# Crystals that contain nitrogen: elastic constant C33 and volume per atom

For 11 crystals that contain nitrogen, the elastic constant C33 and volume per atom given here were computed with PBE+D3(BJ), using CP2K.

```
crystal           C33 (GPa)  volume per atom (Å³)
InTlSbN (P3m1)        77.98                  23.9
Ga4SbPN2 (I-42m)     131.73                  17.4
Sn3N4 (P6_3/m)       245.67                  16.9
Al2PN (R3m)          284.92                  14.9
AlBSbN (R3m)         261.52                  14.5
ZnSnN2 (R3m)         231.54                  13.9
ZnGeN2 (P-6m2)        85.98                  13.2
InAlN2 (P-4m2)       218.63                  12.9
ZnGeN2 (R3m)         304.34                  11.8
ZnSiN2 (R3m)         364.75                  10.6
ZnSiN2 (P3m1)        398.79                  10.5
```

At 398.79 GPa, the elastic constant C33 of ZnSiN2 (P3m1) is the highest listed, whereas that of InTlSbN, at 77.98 GPa, is the lowest. There is a broad tendency for the elastic constant C33 to move opposite to the volume per atom, so that a larger volume per atom mostly comes with a lower elastic constant C33. Compare Sn3N4 with ZnGeN2 (P-6m2). The former has the larger volume per atom, 16.9 Å³ against 13.2 Å³, but its elastic constant C33 is higher, 245.67 GPa against 85.98 GPa. A mean elastic constant C33 of 157.08 GPa is found for the 3 crystals that contain antimony, compared with 266.83 GPa for all other entries.